Band gap and volume per atom across a set of crystals of space group I-4

What follows is a table of 19 crystals of space group I-4 together with their band gap and volume per atom. The values are not measured but calculated, using LAK as implemented in VASP 6.6.1. Of the quantities in the table, only the mean atomic mass is not a calculated result, being given by the formula of each crystal.

| crystal | band gap (eV) | volume per atom (Å³) | mean atomic mass (u) |
|---|---|---|---|
| BeSO4 | 7.79 | 11.48 | 17.5 |
| SiGeO4 | 5.32 | 15.41 | 27.5 |
| LiAgB2S4 | 2.72 | 15.98 | 33.1 |
| BeTeO4 | 3.54 | 14.88 | 33.4 |
| SnSiO4 | 3.94 | 17.87 | 35.1 |
| LiLaMo2O8 | 3.96 | 13.68 | 38.8 |
| Ca2WTeO8 | 3.80 | 13.37 | 43.3 |
| K2BaGeO4 | 3.20 | 20.40 | 44.0 |
| Sr2WTeO8 | 3.87 | 15.05 | 51.2 |
| BaSrAgSbO6 | 0.99 | 14.44 | 55.1 |
| Ba2WTeO8 | 3.94 | 17.24 | 59.5 |
| BaSrW2O8 | 4.95 | 16.13 | 60.1 |
| MgZnGe2As4 | 0.91 | 24.67 | 66.8 |
| ZnAlGaSe4 | 2.77 | 25.24 | 68.3 |
| Al2CdSe4 | 2.83 | 27.06 | 68.9 |
| WPb2TeO8 | 3.25 | 15.71 | 71.2 |
| AlGaCdSe4 | 2.37 | 27.21 | 75.0 |
| Ga2CdSe4 | 2.11 | 27.43 | 81.1 |
| Cd2SnPbP4 | 0.36 | 27.58 | 84.3 |

- The volumes per atom range from 11.48 Å³ for BeSO4 up to 27.58 Å³ for Cd2SnPbP4.
- The volume per atom and the mean atomic mass tend to go together: where the volume per atom is larger, the mean atomic mass is mostly higher as well.
- Compare SiGeO4 and Ca2WTeO8. Although the volume per atom of SiGeO4 is larger (15.41 Å³ against 13.37 Å³), its mean atomic mass (27.5 u) is lower than the 43.3 u of Ca2WTeO8.
- The comparison of LiAgB2S4 with BaSrAgSbO6 also runs against the trend. With a volume per atom of 15.98 Å³, LiAgB2S4 exceeds the 14.44 Å³ of BaSrAgSbO6 and thus has the larger volume per atom, but its mean atomic mass (33.1 u) is lower than the value of 55.1 u obtained for BaSrAgSbO6.

These results do not establish that each crystal can be made, since calculations of this kind cannot show that. Some of the crystals exist only on paper.